# Calculated mean nearest-neighbour distance and density for crystals of space group P6_3/mmc that contain silicon

I ran CHGNet 0.3.0 calculations in the chgnet package on 8 crystals of space group P6_3/mmc that contain silicon, and the table below collects their mean nearest-neighbour distance and density. The column for mean atomic mass is derived from each formula, not computed.

\begin{tabular}{lrrr}
\hline
crystal & mean nearest-neighbour distance (Å) & mean atomic mass (u) & density (g/cm³) \\
\hline
Li2SiPb & 2.73 & 62 & 4.821 \\
VPtSi & 2.53 & 91 & 10.820 \\
ZrBeSi & 2.40 & 43 & 4.789 \\
Si & 2.36 & 28 & 2.293 \\
Co2Si & 2.32 & 49 & 7.526 \\
Ti3SiB2 & 2.29 & 32 & 4.091 \\
Ti3SiC2 & 2.21 & 33 & 4.501 \\
SiO2 & 1.61 & 20 & 1.923 \\
\hline
\end{tabular}

Crystals with a higher mean atomic mass mostly have a higher density as well, though not in every case. I note an exception in Li2SiPb and Co2Si. The mean atomic mass is 62 u for Li2SiPb and 49 u for Co2Si, and the density is 4.821 g/cm³ and 7.526 g/cm³, so the density of Li2SiPb is lower. The volume per atom explains the result. For Li2SiPb it is 21.456 Å³, for Co2Si 10.735 Å³, and this larger volume outweighs the heavier atoms of Li2SiPb, making Li2SiPb the less dense of the two. VPtSi has the highest density here (10.820 g/cm³), while SiO2 has the lowest (1.923 g/cm³).